### Table of outward shift of the neighbours and maximum shift of a host atom for point defects in crystals that contain phosphorus

This section reports calculated values of the outward shift of the neighbours and maximum shift of a host atom for 14 point defects in crystals that contain phosphorus. All calculations were carried out in UPET 0.3.1 at the PET-OMat-S level.

```
crystal	crystal structure	defect	mean outward shift of neighbours (Å)	max. shift of a host atom (Å)
Li2Zn2AsP	R3m	Li-on-Zn antisite (10-fold site), +1.2% biaxial strain in the (0001) plane, cell of 24 atoms	-0.02	0.07
AlIn2P3	P-3m1	P vacancy (next to 6 In), cell of 23 atoms	0.10	0.10
AlCuGe2P4	I-4	P-on-Al antisite, cell of 32 atoms	-0.09	0.10
Ba3Zn2Au2P4	P-3m1	Au vacancy, cell of 32 atoms	0.07	0.12
SrCuP	P6_3/mmc	P vacancy, cell of 23 atoms	0.14	0.14
Mn3P2	C2/m	P vacancy (7-fold site), cell of 29 atoms	-0.02	0.19
In7As6P	R3	P-on-In antisite (site 2 of 3), cell of 28 atoms	-0.18	0.20
B2PN	P-4m2	P-on-N antisite, cell of 32 atoms	0.26	0.27
Fe2P	P-62m	P vacancy (site 1 of 2), cell of 26 atoms	-0.04	0.29
Ga2AsP	R3m	Ga vacancy (next to 3 As and 1 P), cell of 27 atoms	-0.25	0.30
ZnSnAsP	P3m1	Sn vacancy, cell of 35 atoms	-0.22	0.37
InBSbP	R3m	In vacancy, cell of 27 atoms	-0.38	0.41
AlIn5SbAs3P2	P1	P vacancy (next to 4 In), cell of 35 atoms	-0.15	0.64
Ga2In5P7	Imm2	In vacancy (site 3 of 3), cell of 27 atoms	-0.48	0.80
```

Crystals with a larger maximum shift of a host atom tend to have a smaller outward shift of the neighbours, although the relation is not strict. The trend does not hold for all pairs. The maximum shift of a host atom of the P-on-N antisite in B2PN is larger than that of the P-on-Al antisite in AlCuGe2P4 (0.27 Å against 0.10 Å), but its outward shift of the neighbours is larger (0.26 Å against -0.09 Å). The comparison between the P vacancy in SrCuP and the Li-on-Zn antisite in Li2Zn2AsP yields an additional exception, since the P vacancy in SrCuP combines the larger maximum shift of a host atom (0.14 Å versus 0.07 Å) with an outward shift of the neighbours that is larger than that of the Li-on-Zn antisite in Li2Zn2AsP (0.14 Å versus -0.02 Å). Of all crystals listed, the In vacancy in Ga2In5P7 shows the largest maximum shift of a host atom (0.80 Å). At the other end of the range stands the Li-on-Zn antisite in Li2Zn2AsP, with 0.07 Å.